**Densities of states near the Fermi level of crystals that contain nickel**

We calculated the densities of states near the Fermi level of 9 crystals that contain nickel with PW91, using FLEUR, and list them in the table. The crystal structures had been relaxed beforehand with a different method, PBE. Only the mean atomic mass is not a calculated result. It is obtained from the formula.

| crystal | structure | DOS within 0.2 eV of the Fermi level (states/eV per atom) | mean atomic mass (u) |
|---|---|---|---|
| Ni3PtSi4 | Pm | 0.301 | 60.4 |
| NiIrSi2 | Pmc2_1 | 0.340 | 76.8 |
| CoNiB2 | Pmn2_1 | 0.464 | 34.8 |
| AlCdNi6C2 | P4/mmm | 0.552 | 51.6 |
| Fe5Ni | Cmmm | 0.873 | 56.3 |
| Co2Ni3Cu2 | R3m | 1.032 | 60.1 |
| AlCoNiPt | P4mm | 1.045 | 84.9 |
| Co3Ni2Ag | P-3m1 | 1.183 | 67.0 |
| AlCoNi | half-Heusler | 1.562 | 48.2 |

The highest density of states near the Fermi level belongs to AlCoNi (1.562 states/eV per atom) and the lowest to Ni3PtSi4 (0.301 states/eV per atom). Knowing the density of states near the Fermi level of one of these crystals tells us little about its mean atomic mass. Although the density of states near the Fermi level of Co2Ni3Cu2 (1.032 states/eV per atom) is close to that of AlCoNiPt (1.045 states/eV per atom), their mean atomic masses differ clearly: 60.1 u against 84.9 u.